For this table I ran GPAW 26.7.0 with LDA on 8 crystals of space group P6_3/mmc and took their densities of states near the Fermi level from the output. The crystal structures I started from were relaxed with PBEsol. Keep in mind that the mean atomic mass is not a computed result. It is fixed by the composition.

```
crystal  mean atomic mass (u)  DOS within 0.2 eV of the Fermi level (states/eV per atom)
CoNi3                      59                                                       1.55
Ti3Bi                      88                                                       1.51
Sc2In                      68                                                       1.37
ZrNi2Sb                    83                                                       0.74
Ru3Re                     122                                                       0.69
MoAs                       85                                                       0.50
Pt2Sn3                    149                                                       0.34
Au                        197                                                       0.25
```

Where the mean atomic mass is higher, the density of states near the Fermi level is mostly lower. Compare Ti3Bi with ZrNi2Sb. The mean atomic mass of Ti3Bi is 88 u, that of ZrNi2Sb 83 u, but the density of states near the Fermi level of Ti3Bi, 1.51 states/eV per atom, is higher than that of ZrNi2Sb, 0.74 states/eV per atom.